This table gathers surface energy and minimum direct gap for 17 films with (11-20) faces. All of them came from PBE calculations run in SIESTA 5.4.2.

| crystal | crystal structure | film | surface energy (J/m²) | minimum direct gap (eV) |
|---|---|---|---|---|
| CdPb3S4(11-20) | R-3m | 4.2 Å | 0.2 | 2.1 |
| Pb2SeS(11-20) | R-3m | 8.6 Å | 0.3 | 1.3 |
| SnPbSeS(11-20) | R3m | 6.4 Å | 0.4 | 0.9 |
| CdZnS2(11-20) | R3m | 9.9 Å | 0.4 | 2.0 |
| Al3GaSb2P2(11-20) | R3m | 6.2 Å | 0.6 | 0.2 |
| LaLuO3(11-20) | P3m1 | 3.8 Å | 1.0 | 3.4 |
| Sn5Se3S2(11-20) | R-3m | 4.2 Å | 0.2 | 1.3 |
| Al2InP3(11-20) | P3m1 | 4.0 Å | 0.6 | 2.3 |
| MgZnO2(11-20) | R-3m | 4.6 Å | 2.1 | 0.3 |
| ZnO(11-20) | wurtzite | 8.2 Å | 1.1 | 1.6 |
| CuAgBr2(11-20) | R3m | 4.2 Å | 0.1 | 1.7 |
| YInP2(11-20) | R-3m | 4.0 Å | 0.7 | 1.1 |
| InGaZnO4(11-20) | R3m | 6.7 Å | 1.1 | 1.7 |
| BeGeAs2(11-20) | R3m | 3.9 Å | 0.6 | 1.4 |
| MgZn2CdS4(11-20) | P3m1 | 7.9 Å | 0.4 | 2.6 |
| SnGeSiC(11-20) | P3m1 | 7.4 Å | 0.8 | 0.2 |
| Al2In3P5(11-20) | R3m | 4.1 Å | 0.5 | 2.2 |

At one end of the range was MgZnO2(11-20), with a surface energy of 2.1 J/m². At the other was CuAgBr2(11-20), with 0.1 J/m². Knowing the minimum direct gap of a crystal here said little about its surface energy. Averaged over the 4 crystals that contain oxygen, the surface energy came to 1.3 J/m². For the others it was 0.4 J/m².